Using HSE03 in VASP, the minimum direct gaps were calculated for 17 crystals that contain germanium, and the results are tabulated below. Before the calculations, the structures were relaxed using PBE. Mean atomic masses are taken from the formulae, not from the calculations.

```
crystal     structure  mean atomic mass (u)  minimum direct gap (eV)
GePb3S4        P4/mmm                102.81                    0.566
CaMoGeO6         P312                 33.85                    3.130
SiGe            P-3m1                 50.36                    1.118
HfGe3Sn4         P3m1                108.90                    0.412
Sr6SiGeO2        Pmma                 65.84                    0.535
TiGeO4           Cmmm                 30.75                    2.530
Si3Ge          P2_1/m                 39.22                    0.720
BaMoGeO6         P312                 44.66                    2.702
Si5Ge7           P3m1                 54.07                    1.057
Si3Ge7             Cm                 59.27                    1.179
SiGe7            P3m1                 67.06                    0.387
SrMoGeO6         P312                 39.13                    3.046
Si2GeO6            C2                 24.98                    6.393
SiGe7           P-43m                 67.06                    0.719
Sc2GeTe4        I-4m2                 96.13                    0.694
Cs2GePbBr6     P4/mmm                102.51                    1.547
Ge3SnSe2S2       Imm2                 69.83                    0.736
```

Si2GeO6 has the largest minimum direct gap (6.393 eV), while SiGe7 (P3m1) has the smallest minimum direct gap (0.387 eV). As a tendency, a larger minimum direct gap goes with a lower mean atomic mass. For Cs2GePbBr6 and Sr6SiGeO2 the order is different: Cs2GePbBr6 has the larger minimum direct gap (1.547 eV versus 0.535 eV), while its mean atomic mass (102.51 u) is higher than that of Sr6SiGeO2 (65.84 u).